Crystals that contain antimony: Young's modulus and elastic constant C13

For 9 crystals that contain antimony, the Young's modulus and elastic constant C13 were calculated with PBE+D3(BJ) using GPAW, and the results are collected in the table below.

```
crystal    structure  Young's modulus (GPa)  C13 (GPa)
CaMg2Sb2       P-3m1                   71.3       24.5
BiSbTe3          R3m                   61.2       26.8
InSbTeSe2        R3m                   38.0       25.6
BiSbTeSe2        R3m                   61.9       26.6
Be2SbI          P3m1                   52.5        0.8
BiSbTe2Se        R3m                   61.9       26.8
Sb2I3Cl3        P31m                   15.6        3.5
SbI3           P-31m                   16.7        4.7
Al3SbAs2       I-4m2                   90.8       49.9
```

As a general tendency, rather than a rule, the crystals with a higher elastic constant C13 are also those with a higher Young's modulus. Compared with CaMg2Sb2, BiSbTe3 has the higher elastic constant C13 (26.8 GPa against 24.5 GPa) and nevertheless the lower Young's modulus (61.2 GPa against 71.3 GPa), contrary to the tendency. The same irregularity appears for SbI3 relative to Be2SbI. Here SbI3 has the higher elastic constant C13 of the two, with 4.7 GPa against 0.8 GPa, and yet its Young's modulus is lower, amounting to 16.7 GPa as against 52.5 GPa for Be2SbI.